This table gathers calculated values of the volume per atom, density and minimum direct gap for 10 crystals that contain oxygen. All of them come from vdW-DF3-opt2 calculations run in Quantum ESPRESSO 7.5. Calculations of this kind do not show whether all of these crystals can be made, and some of them exist only on paper.

| crystal | structure | volume per atom (Å³) | density (g/cm³) | minimum direct gap (eV) |
|---|---|---|---|---|
| Cu2O | Fd-3m | 24.778 | 3.20 | 1.11 |
| NaIO3 | P6_3 | 15.953 | 4.12 | 3.62 |
| TiGeN2O | Cc | 15.433 | 3.54 | 2.75 |
| SrCu2O2 | I4_1/amd | 14.495 | 5.65 | 1.83 |
| Ba3Zr2TiO9 | P-3m1 | 14.134 | 6.16 | 2.75 |
| Cu2O | Cmcm | 13.035 | 6.08 | 1.00 |
| CaCu2O2 | I4_1/amd | 12.992 | 5.09 | 1.44 |
| LiNbO3 | P4mm | 12.576 | 3.90 | 2.63 |
| Sr2SiO4 | I4/mmm | 12.002 | 5.28 | 4.62 |
| H4C9N2O | C2/m | 9.366 | 1.73 | 1.41 |

In this table, volume per atom and density show no clear relation to each other. Density is the ratio of the mean atomic mass to the volume per atom. For masses in u and volumes in Å³, this ratio times 1.6605 is the density in g/cm³. Among all entries, Cu2O (Fd-3m) shows the largest volume per atom and H4C9N2O the smallest volume per atom, with values of 24.778 Å³ and 9.366 Å³ respectively.